LAMMPS was used with Stillinger-Weber for all entries. The table holds volume per atom and density. It covers 14 crystals that contain zinc.

| crystal | volume per atom (Å³) | density (g/cm³) |
|---|---|---|
| ZnCdHg2Te4 (Cm) | 32.3 | 7.0 |
| Zn2Cd3HgTe6 (P3m1) | 31.9 | 6.2 |
| Zn3CdTe4 (Cm) | 29.7 | 5.7 |
| ZnCdTeSe (Ima2) | 28.0 | 5.7 |
| Zn2Cd3HgSe6 (Cm) | 26.0 | 6.1 |
| Zn2CdHgSe4 (P-42m) | 25.2 | 6.3 |
| ZnCd7S8 (P3m1) | 24.1 | 4.8 |
| ZnCd5S6 (P31m) | 23.9 | 4.7 |
| ZnCdSeS (Cm) | 23.8 | 5.0 |
| ZnCdHg2S4 (Cm) | 23.6 | 6.2 |
| ZnSe (P6_422) | 21.6 | 5.5 |
| Zn2SeS (Ima2) | 21.5 | 4.7 |
| Zn3HgS4 (P-43m) | 21.2 | 5.2 |
| Zn5CdS6 (P31m) | 20.6 | 4.3 |

The top value of the volume per atom belongs to ZnCdHg2Te4: 32.3 Å³. The bottom value belongs to Zn5CdS6: 20.6 Å³. The volume per atom and the density tend to rise together. A larger volume per atom usually comes with a higher density. Some crystals may not follow. ZnCd5S6 and Zn3HgS4 break this trend. ZnCd5S6 has the larger volume per atom of the two, 23.9 Å³ against 21.2 Å³. Yet its density is lower: 4.7 g/cm³ against 5.2 g/cm³. A further exception follows. For Zn3CdTe4, the volume per atom is 29.7 Å³. For Zn2CdHgSe4, it is 25.2 Å³. So Zn3CdTe4 has the larger volume per atom. But the density of Zn3CdTe4 is lower, at 5.7 g/cm³ against 6.3 g/cm³ for Zn2CdHgSe4. Here is the rule for density. Divide the mean atomic mass by the volume per atom. Use u for mass and Å³ for volume. Then a factor of 1.6605 converts to g/cm³. The mean volume per atom is 30.5 Å³ for the 4 crystals that contain tellurium. It is 23.1 Å³ for the remaining ones. A similar volume per atom does not mean a similar density. ZnCd5S6 has 23.9 Å³ and ZnCdHg2S4 has 23.6 Å³. Yet their density values are 4.7 g/cm³ and 6.2 g/cm³. Not all of these crystals may be possible to make. Calculations of this kind cannot tell. Some are known only on paper.